### Table of bulk modulus and minimum optical phonon frequency: crystals of space group Cm

I computed the bulk modulus and minimum optical phonon frequency for 8 crystals of space group Cm with PBEsol, using GPAW 26.7.0, and collect the results in the following table.

| crystal | bulk modulus (GPa) | min. optical phonon at Γ (cm⁻¹) |
|---|---|---|
| TaNbP4 | 171.7 | 157.0 |
| Si3GeSnC3 | 149.7 | 149.4 |
| SiGe | 81.9 | 85.9 |
| SiGe3Sn2 | 60.8 | 57.4 |
| In3SbAsP | 55.0 | 44.3 |
| AlIn2Sb2P | 54.5 | 46.4 |
| In6SbAs5 | 54.3 | 38.9 |
| ZnInAgTe3 | 46.6 | 30.4 |

The minimum optical phonon frequency ranges from 30.4 cm⁻¹ for ZnInAgTe3 up to 157.0 cm⁻¹ for TaNbP4. In most cases, the crystal with the higher bulk modulus also has the higher minimum optical phonon frequency. One counterexample is In3SbAsP compared with AlIn2Sb2P. Its bulk modulus is higher (55.0 GPa versus 54.5 GPa), while its minimum optical phonon frequency is lower (44.3 cm⁻¹ versus 46.4 cm⁻¹).